MACE-MPA-0 calculations in MACE gave the density and bulk modulus listed here for 9 crystals of space group Imma. The mean atomic mass follows directly from the formula.

| crystal | density (g/cm³) | bulk modulus (GPa) | mean atomic mass (u) |
|---|---|---|---|
| MgSi2O4 | 3.136 | 98.2 | 20.6 |
| TiVMn | 6.119 | 181.6 | 51.2 |
| MoSnS4 | 4.284 | 34.4 | 57.1 |
| Ta2ZnCdO7 | 7.626 | 152.7 | 59.2 |
| In2CO | 7.701 | 129.6 | 64.4 |
| ZrVMn | 7.083 | 172.1 | 65.7 |
| HfNbC2 | 10.268 | 302.8 | 73.9 |
| TiNbCoRu | 8.497 | 195.6 | 75.2 |
| HfVMn | 10.351 | 189.2 | 94.8 |

The bulk modulus mostly rises with the density: a higher density tends to come with a higher bulk modulus. The trend fails for In2CO against TiVMn. With the higher density (7.701 g/cm³ against 6.119 g/cm³), In2CO has the lower bulk modulus (129.6 GPa against 181.6 GPa). The bulk modulus ranges from 34.4 GPa for MoSnS4 to 302.8 GPa for HfNbC2.